### Volume per atom, formation energy, maximum atomic spin moment and density across crystals of space group P-4m2

The following table gathers the volume per atom, formation energy, maximum atomic spin moment and density of 11 crystals of space group P-4m2. All values come from calculations with PBEsol, carried out in Quantum ESPRESSO.

```
crystal,volume per atom (Å³),formation energy (eV/atom),max. spin moment of an atom (μB),density (g/cm³)
KVCuN2,14.89,-0.362,0.7,4.1
MnCoCu3Pd3,12.83,0.002,3.7,10.1
HfVS4,17.93,-0.920,1.2,5.5
Co3Cu3Sb2,13.04,0.149,1.2,9.7
CrFeN2,9.49,-0.430,0.8,5.9
CoNi3PdPt3,12.81,-0.049,2.0,15.0
Mn2Co3Au3,13.54,0.106,3.6,13.5
MgCuO2,10.62,-1.520,0.5,4.7
MgMn3Se4,23.87,-0.546,3.9,4.4
MnCoNi3Pt3,12.58,-0.146,3.5,14.4
Fe3Co2Ni7,10.59,-0.074,2.8,9.1
```

In the table, Co3Cu3Sb2 has the highest formation energy and MgCuO2 the lowest, with values of 0.149 eV/atom and -1.520 eV/atom respectively. The table suggests that the density generally follows the formation energy: crystals whose formation energy is higher mostly have a density that is higher too. Looking closely, KVCuN2 and HfVS4 do not fit the pattern. The formation energy is -0.362 eV/atom for KVCuN2 and -0.920 eV/atom for HfVS4, while the density is 4.1 g/cm³ for KVCuN2 and 5.5 g/cm³ for HfVS4, so the density of KVCuN2 is lower. Averaging over the 6 crystals that contain cobalt, we obtain a formation energy of -0.002 eV/atom, whereas the rest of the table gives -0.756 eV/atom.